Formation energy and lattice parameter a of crystals of space group P-4m2 that contain lead

Listed here are the formation energy and lattice parameter a of 10 crystals of space group P-4m2 that contain lead. All values were obtained from LDA calculations run in GPAW.

```
crystal       formation energy (eV/atom)   a (Å)
Ba3Sr3SnPbO2                       -1.61  5.2247
Ba2Sr4SnPbO2                       -1.62  5.2084
CdPbBi2                             0.08  4.8307
GeSnPb2                             0.23  4.5520
SiPb3                               0.38  4.5190
SiSn2Pb                             0.20  4.4081
Ge3Pb                               0.17  4.1784
SiGe2Pb                             0.20  4.1161
SiPb2C                              1.09  3.9881
SiPbC2                              0.73  3.3373
```

- The largest lattice parameter a in the table is found for Ba3Sr3SnPbO2 (5.2247 Å), and the smallest lattice parameter a for SiPbC2 (3.3373 Å).
- Lattice parameter a and formation energy run roughly against each other: the crystals with a larger lattice parameter a mostly have a lower formation energy.
- An exception is found for GeSnPb2 and Ge3Pb: GeSnPb2 has the larger lattice parameter a of the two (4.5520 Å against 4.1784 Å), yet its formation energy is higher (0.23 eV/atom against 0.17 eV/atom).
- A mean lattice parameter a of 4.0737 Å is obtained for the 5 crystals that contain silicon, compared with 4.7988 Å for the others.